The table lists the minimum optical phonon frequency, maximum zone-centre phonon frequency without LO shift and lattice parameter a of 6 crystals of space group Pm-3m that contain boron, as calculated with LDA in VASP 6.6.1. Values of mean atomic mass are taken from the formula and were not calculated.

```
crystal  min. optical phonon at Γ (cm⁻¹)  max. phonon at Γ, no LO shift (cm⁻¹)  mean atomic mass (u)  a (Å)
LaB6                                 192                                  1305                    29  4.104
CeB6                                 185                                  1360                    29  4.062
LaSc3B                                39                                   445                    57  4.743
LaTi3B                              −106                                   551                    59  4.401
LaCo3B                                92                                   608                    65  3.943
LaLu3B                                53                                   407                   135  4.939
```

LaLu3B shows the largest lattice parameter a of the table and LaCo3B the smallest. Where the maximum zone-centre phonon frequency without LO shift is higher, the lattice parameter a is usually smaller. Not all crystals follow this pattern. For LaB6, the maximum zone-centre phonon frequency without LO shift is 1305 cm⁻¹ and thus higher than the 608 cm⁻¹ of LaCo3B, while the lattice parameter a of LaB6 (4.104 Å) is larger than that of LaCo3B (3.943 Å). In the phonon table, negative frequencies are used to denote imaginary modes. Their presence indicates that the structure is not stable in this form.